### Calculated distance to the site's neighbours, maximum atomic spin moment and substitution energy for palladium-doped crystals

For 10 palladium-doped crystals, the table gives the distance to the site's neighbours, maximum atomic spin moment and substitution energy as calculated with PBEsol using the unnamed plane-wave code.

| crystal | crystal structure | defect | mean distance to neighbours (Å) | max. spin moment of an atom (μB) | substitution energy (eV) |
|---|---|---|---|---|---|
| Si3N4 | P6_3/m | Pd-doped, cell of 42 atoms | 1.9846 | 0.6 | 8.52 |
| LiNbO3 | R3c | Pd-doped, cell of 70 atoms | 2.2893 | 0.7 | 5.35 |
| CaF2 | fluorite | Pd-doped, cell of 24 atoms | 2.3448 | 1.4 | 9.49 |
| LiCo2 | P6_3/mmc | Pd-doped, cell of 36 atoms | 2.4621 | 1.6 | −0.35 |
| Co | hcp | Pd-doped, cell of 36 atoms | 2.5034 | 1.7 | 0.41 |
| FeNi | R-3m | Pd-doped, cell of 32 atoms | 2.5372 | 2.5 | 0.23 |
| FePt3 | P4/mmm | Pd-doped, cell of 32 atoms | 2.7235 | 3.3 | 0.13 |
| VPt3 | I4/mmm | Pd-doped, cell of 32 atoms | 2.7278 | 0.6 | 0.07 |
| HfCo2Sn | Heusler | Pd-doped, cell of 32 atoms | 2.7279 | 1.1 | −0.14 |
| TiAu2 | I4/mmm | Pd-doped, cell of 27 atoms | 2.7728 | 0.2 | −0.55 |

No clear link between the maximum atomic spin moment and the substitution energy appears in these data.